The following table covers 8 crystals that contain phosphorus. It shows their calculated maximum atomic spin moment and volume per atom, obtained with PBE+U in VASP. Keep in mind that the mean atomic mass is fixed by the formula. It is not an outcome of the calculations.

```
crystal              max. spin moment of an atom (μB)  mean atomic mass (u)  volume per atom (Å³)
EuCuP2 (Pnma)                                    6.68                  69.4                 19.34
Rb2FeP2O7 (P-42_1m)                              3.74                  33.4                 16.91
Eu2Mn3Cu9P7 (Pm)                                 6.68                  59.9                 14.56
VAl2P3O12 (C2)                                   1.88                  21.7                 14.17
GdFe4P12 (Im-3)                                  6.88                  44.3                 13.92
Cd2FePO6 (Cmc2_1)                                4.23                  40.8                 12.98
Cr2NiP2O10 (P2_1/c)                              2.34                  25.6                 11.36
CaCr2P2O10 (Fddd)                                2.57                  24.4                 11.19
```

Compare the columns for maximum atomic spin moment and mean atomic mass. Where the maximum atomic spin moment is larger, the mean atomic mass is mostly higher too. GdFe4P12 and EuCuP2 go against this tendency. GdFe4P12 has the larger maximum atomic spin moment of the two (6.88 μB and 6.68 μB), but its mean atomic mass of 44.3 u is lower than that of EuCuP2, which is 69.4 u. For the maximum atomic spin moment, a mean of 2.95 μB holds for the 5 crystals that contain oxygen, and a mean of 6.75 μB for the others. GdFe4P12 has the largest maximum atomic spin moment in the table, 6.88 μB. At the other end, VAl2P3O12 has the smallest maximum atomic spin moment, 1.88 μB.